**Table of Drude plasma energy and c-axis product of resistivity and mean free path for a set of crystals that contain cobalt**

This table brings together the Drude plasma energy and c-axis product of resistivity and mean free path of 7 crystals that contain cobalt. The numbers come from calculations with PBEsol in VASP.

| crystal | structure | Drude plasma energy (eV) | c-axis product of resistivity and mean free path (×10⁻¹⁶ Ω m²) |
|---|---|---|---|
| TaCo2Ag | P4/mmm | 2.68 | 52.755 |
| Al3CoNiCu | P3m1 | 4.91 | 13.429 |
| Al3CoRu2 | P-3m1 | 5.50 | 8.298 |
| CoNi2Ru | P3m1 | 5.54 | 8.411 |
| CoNiCu | P3m1 | 6.30 | 7.434 |
| CoIr | R-3m | 7.89 | 4.353 |
| CoRu2 | CdI2 type | 7.94 | 5.056 |

Among these crystals, TaCo2Ag has the largest c-axis product of resistivity and mean free path, at 52.755 ×10⁻¹⁶ Ω m², while CoIr has the smallest c-axis product of resistivity and mean free path, at 4.353 ×10⁻¹⁶ Ω m². There is a general tendency for a higher Drude plasma energy to come with a smaller c-axis product of resistivity and mean free path, with some exceptions. An exception to this trend shows up with CoNi2Ru and Al3CoRu2. Although CoNi2Ru has the higher Drude plasma energy of the two (5.54 eV against 5.50 eV), its c-axis product of resistivity and mean free path is larger, at 8.411 ×10⁻¹⁶ Ω m² against 8.298 ×10⁻¹⁶ Ω m².